The table lists the phonon-limited resistivity at 300 K, electron mean free path at 300 K and minimum optical phonon frequency of 7 crystals of two elements. All values were calculated with r2SCAN in the unnamed code.

```json
[
  {"crystal": "NiS", "structure": "NiAs type", "resistivity from phonons at 300 K (μΩ cm)": 42, "electron mean free path at 300 K (nm)": 3.2, "min. optical phonon at Γ (cm⁻¹)": 99.67},
  {"crystal": "ScPt3", "structure": "Cu3Au type", "resistivity from phonons at 300 K (μΩ cm)": 17, "electron mean free path at 300 K (nm)": 8.7, "min. optical phonon at Γ (cm⁻¹)": 121.11},
  {"crystal": "Ta2C", "structure": "CdI2 type", "resistivity from phonons at 300 K (μΩ cm)": 14, "electron mean free path at 300 K (nm)": 17.7, "min. optical phonon at Γ (cm⁻¹)": 123.21},
  {"crystal": "HfRh3", "structure": "Cu3Au type", "resistivity from phonons at 300 K (μΩ cm)": 11, "electron mean free path at 300 K (nm)": 7.9, "min. optical phonon at Γ (cm⁻¹)": 132.30},
  {"crystal": "AgW3", "structure": "Cu3Au type", "resistivity from phonons at 300 K (μΩ cm)": 13, "electron mean free path at 300 K (nm)": 7.3, "min. optical phonon at Γ (cm⁻¹)": 137.17},
  {"crystal": "Ta3W", "structure": "Fm-3m", "resistivity from phonons at 300 K (μΩ cm)": 10, "electron mean free path at 300 K (nm)": 5.5, "min. optical phonon at Γ (cm⁻¹)": 148.14},
  {"crystal": "LuB2", "structure": "P6/mmm", "resistivity from phonons at 300 K (μΩ cm)": 10, "electron mean free path at 300 K (nm)": 11.9, "min. optical phonon at Γ (cm⁻¹)": 356.54}
]
```

Of all crystals here, LuB2 has the highest minimum optical phonon frequency, with 356.54 cm⁻¹. At the other end is NiS, with 99.67 cm⁻¹. Crystals with a higher phonon-limited resistivity at 300 K mostly have a lower minimum optical phonon frequency. An exception is AgW3. Its phonon-limited resistivity at 300 K of 13 μΩ cm is higher than the 11 μΩ cm of HfRh3. Its minimum optical phonon frequency of 137.17 cm⁻¹ is higher than the 132.30 cm⁻¹ of HfRh3.